Calculations with PBEsol+D3, performed in SIESTA 5.4.2, provide the effective electron mass, band gap and effective hole mass of the 7 crystals of three elements tabulated below. All calculations used structures that had previously been relaxed with PBE. No calculation is involved in the mean atomic mass, which is fixed by the chemical formula. Band gaps from PBEsol+D3 generally fall short of measured band gaps.

| crystal | electron mass (mₑ) | band gap (eV) | hole mass (mₑ) | mean atomic mass (u) |
|---|---|---|---|---|
| SrCO3 (Pnma) | 0.593 | 4.5 | 2.463 | 29.5 |
| Al6P5N (P31m) | 0.381 | 1.4 | 0.421 | 27.6 |
| Al5GaN6 (P31m) | 0.304 | 3.7 | 0.633 | 24.1 |
| AlGa3O6 (Cm) | 0.254 | 2.3 | 3.323 | 33.2 |
| Zn6SeS5 (P3m1) | 0.149 | 1.6 | 0.416 | 52.6 |
| Cd6SeS5 (P3m1) | 0.101 | 0.8 | 0.350 | 76.1 |
| Al3Ga2Sb5 (Cm) | 0.040 | 0.6 | 0.095 | 82.9 |

The data suggest that effective hole mass and band gap are linked, in the sense that a larger band gap is mostly found together with a larger effective hole mass. The trend does not hold for all pairs. The effective hole mass of Al6P5N is larger than that of Zn6SeS5 (0.421 mₑ against 0.416 mₑ), but its band gap is smaller (1.4 eV against 1.6 eV).